### Computed mean nearest-neighbour distance, density and density of states near the Fermi level across crystals with the rock-salt structure

The following values of mean nearest-neighbour distance, density and density of states near the Fermi level were calculated for 14 crystals with the rock-salt structure with PW91, using GPAW. The mean atomic mass in the table is taken from the chemical formula, not from the calculations.

```
crystal  mean atomic mass (u)  mean nearest-neighbour distance (Å)  density (g/cm³)  DOS within 0.2 eV of the Fermi level (states/eV per atom)
TiC                        30                               2.1674             4.88                                                      0.150
ScN                        29                               2.2517             4.29                                                      0.019
ZrN                        53                               2.2915             7.26                                                      0.335
InN                        64                               2.3483             8.26                                                      0.015
ZrB                        51                               2.4499             5.76                                                      0.596
GaP                        50                               2.5891             4.82                                                      0.564
NiSb                       90                               2.6290             8.25                                                      0.657
SnP                        75                               2.7940             5.70                                                      0.326
SnAs                       97                               2.8992             6.60                                                      0.329
LaSe                      109                               3.0519             6.36                                                      0.636
BiSe                      144                               3.0776             8.20                                                      0.748
SnSb                      120                               3.0877             6.78                                                      0.463
LaTe                      133                               3.2398             6.51                                                      0.727
BiTe                      168                               3.2445             8.18                                                      0.804
```

In most cases, a higher mean atomic mass goes with a larger mean nearest-neighbour distance. The tendency does not hold for ZrN and GaP. Although ZrN has the higher mean atomic mass, 53 u compared with 50 u, its mean nearest-neighbour distance of 2.2915 Å is smaller than the 2.5891 Å of GaP. The largest mean nearest-neighbour distance in the table belongs to BiTe, at 3.2445 Å. The smallest mean nearest-neighbour distance belongs to TiC, at 2.1674 Å.

The densities here are likely slightly low, as PW91 usually overestimates volumes by a small amount.